Listed here are the band gap and volume per atom of 14 crystals of space group Cm, each value calculated with PBEsol in Quantum ESPRESSO.

| crystal | band gap (eV) | volume per atom (Å³) |
|---|---|---|
| Nb2VN3 | 0.00 | 9.773 |
| GaAl3N4 | 3.45 | 10.689 |
| Ta2Nb2N5 | 0.00 | 11.021 |
| Si5GeC4 | 0.00 | 11.877 |
| YAl2Ga4InN8 | 1.64 | 12.321 |
| Al3Ga3SbN5 | 0.00 | 13.269 |
| ZrTiPb2O6 | 2.73 | 13.590 |
| Ta3Nb2P5 | 0.00 | 15.498 |
| TaNbP2 | 0.00 | 15.509 |
| TaNb3As2P2 | 0.00 | 16.324 |
| Al5GaSb2P4 | 0.60 | 22.914 |
| Cu4SiSnTe6 | 0.00 | 26.888 |
| ZnBeHgTe3 | 0.93 | 27.717 |
| TlGeI2Br | 0.78 | 38.700 |

Of the crystals listed, TlGeI2Br has the largest volume per atom (38.700 Å³) and Nb2VN3 the smallest volume per atom (9.773 Å³). The volume per atom and the band gap do not appear to be related in any clear way here. The 5 crystals that contain nitrogen have a mean volume per atom of 11.415 Å³, the others one of 21.002 Å³. The band gaps here come from PBEsol, which usually gives smaller values than measurements do. Whether all of these crystals can actually be made is not settled by calculations like these, and some exist only on paper.